Listed below are 12 crystals of the CsCl type together with their density of states near the Fermi level and Fermi velocity, as calculated with PBEsol in GPAW. All structures were first relaxed with PBE and then used as they were. The mean atomic mass is included for reference. It comes from the formula, not from the calculations.

```
crystal,mean atomic mass (u),DOS within 0.2 eV of the Fermi level (states/eV per atom),mean Fermi velocity (×10⁵ m/s)
ZnCu,64.46,0.3,12.80
TiRu,74.47,0.3,7.07
AlPd,66.70,0.3,10.66
PtSi,111.58,0.3,9.27
AgPb,157.53,0.4,10.80
AlCo,42.96,0.5,3.10
SrHg,144.11,0.7,6.05
AlRu,64.03,0.8,5.49
FeCo,57.39,0.8,3.84
LaHg,169.75,1.5,3.18
NiPd,82.56,1.5,2.78
CoPt,127.01,1.7,2.34
```

As a rule, crystals with a higher density of states near the Fermi level tend to have a lower Fermi velocity, though the tendency is not strict. The tendency breaks down for AgPb and TiRu: AgPb has the higher density of states near the Fermi level of the two (0.4 states/eV per atom against 0.3 states/eV per atom), yet its Fermi velocity (10.80 ×10⁵ m/s) is higher than that of TiRu (7.07 ×10⁵ m/s). Of the crystals in the table, ZnCu has the highest Fermi velocity, at 12.80 ×10⁵ m/s, and CoPt the lowest, at 2.34 ×10⁵ m/s.